We calculate the net spin moment per atom and mean nearest-neighbour distance of 19 films with (110) faces that contain nickel with PBE, using VASP, and collect the results in the table below.

```
crystal        crystal structure                     film  net moment per atom (μB)  mean nearest-neighbour distance (Å)
MnNi(110)                 P4/mmm                    8.2 Å                     2.196                                2.476
Mn2NiAu(110)              P4/mmm                    8.3 Å                     2.143                                2.550
Fe3Co2Ni(110)             P4/mmm                    6.1 Å                     2.127                                2.408
Fe2CoNi(110)              P4/mmm                    3.6 Å                     2.074                                2.434
MnFeNi2(110)              P4/mmm                    5.6 Å                     2.019                                2.470
MnCoNiPd(110)               Pmm2                    8.6 Å                     1.643                                2.476
MnNi2(110)                     –   8 Å, Ni at the surface                     1.598                                2.438
FeNi2(110)                I4/mmm                    8.9 Å                     1.351                                2.471
Ni(110)                      fcc                    8.7 Å                     0.674                                2.420
Ni5Pt(110)                  Pmmm                    4.2 Å                     0.659                                2.461
Co3NiB2(110)                Fmm2                    5.4 Å                     0.590                                2.031
Ni3Pd2(110)               I4/mmm                    5.7 Å                     0.575                                2.456
CoNiSi(110)         half-Heusler                    5.7 Å                     0.518                                2.288
Ni2Pd7(110)                    –  12 Å, Ni at the surface                     0.483                                2.595
Zn2NiO3(110)                   –  10 Å, Ni at the surface                     0.333                                1.926
Mg5Ni2O7(110)                  –  10 Å, Ni at the surface                     0.286                                2.057
NiAg2Pd(110)                Pmmm                    9.1 Å                     0.142                                2.644
ZnNi2Pt(110)                   –   8 Å, Pt at the surface                     0.084                                2.502
Al2CoNi(110)              P4/mmm                    6.1 Å                     0.053                                2.446
```

The net spin moment per atom and the mean nearest-neighbour distance show no clear relation in this table. The mean nearest-neighbour distance ranges from 1.926 Å for Zn2NiO3(110) to 2.644 Å for NiAg2Pd(110).